Listed here are 6 crystals of space group R3m that contain selenium with their minimum direct gap and lattice parameter a. The values were calculated with optPBE-vdW, using VASP.

<table>
<tr><th>crystal</th><th>minimum direct gap (eV)</th><th>a (Å)</th></tr>
<tr><td>ZnAlPSe</td><td>1.92</td><td>3.967</td></tr>
<tr><td>MoSe2</td><td>1.39</td><td>3.346</td></tr>
<tr><td>Sc2TeSe2</td><td>1.11</td><td>3.960</td></tr>
<tr><td>MgCdSe2</td><td>1.09</td><td>4.321</td></tr>
<tr><td>ScGe2BiSe5</td><td>0.46</td><td>3.974</td></tr>
<tr><td>Sb2TeSe2</td><td>0.42</td><td>4.191</td></tr>
</table>

At one end of the range stands ZnAlPSe, with a minimum direct gap of 1.92 eV. At the other stands Sb2TeSe2, with 0.42 eV. A larger lattice parameter a generally goes with a smaller minimum direct gap in this table, with some exceptions.

Compared with MoSe2, ZnAlPSe has the larger lattice parameter a (3.967 Å against 3.346 Å) and yet the larger minimum direct gap (1.92 eV against 1.39 eV). With a lattice parameter a of 3.967 Å, ZnAlPSe nearly matches Sc2TeSe2 (3.960 Å). Its minimum direct gap of 1.92 eV, however, is clearly different from the 1.11 eV of Sc2TeSe2.